Surface energy and minimum direct gap of films that contain zinc from calculation

The table lists 15 films that contain zinc with their surface energy and minimum direct gap, calculated with r2SCAN in VASP.

```
crystal            crystal structure    film  surface energy (J/m²)  minimum direct gap (eV)
Mg2Zn2CdTe5(010)                Imm2   6.7 Å                   0.35                     2.29
ZnHgS2(10-10)                 P6_3mc  10.2 Å                   0.34                     1.05
MgZn4SeS4(11-20)                 R3m   5.8 Å                   0.56                     2.97
ZnHgSeS(11-20)                   R3m   8.1 Å                   0.19                     1.55
ZnTe(110)                zinc blende  17.5 Å                   0.33                     2.07
V2Zn2O7(110)                    C2/m  10.1 Å                   0.50                     2.81
Zn2CdSe3(11-20)                 P3m1   6.1 Å                   0.39                     2.18
MgZn3Cd2S6(10-10)               P31m   5.9 Å                   0.46                     2.98
ZnSe(10-10)                 wurtzite   3.5 Å                   0.31                     2.79
MgZnO2(010)                       Cm   8.2 Å                   1.38                     2.59
CdZnS2(11-20)                   P3m1   7.9 Å                   0.38                     2.60
MgZn2Te3(11-20)                 P3m1   8.7 Å                   0.32                     2.53
LuZnCuAs2(11-20)                P3m1   6.0 Å                   1.00                     0.60
ZnCd2Se2S(100)                 I-4m2  10.5 Å                   0.41                     1.83
Zn2SnO4(010)                    Pbam   9.7 Å                   0.62                     2.07
```

Knowing the surface energy of a crystal in this table says little about its minimum direct gap. MgZnO2(010) has the highest surface energy in the table, 1.38 J/m², and ZnHgSeS(11-20) the lowest, 0.19 J/m².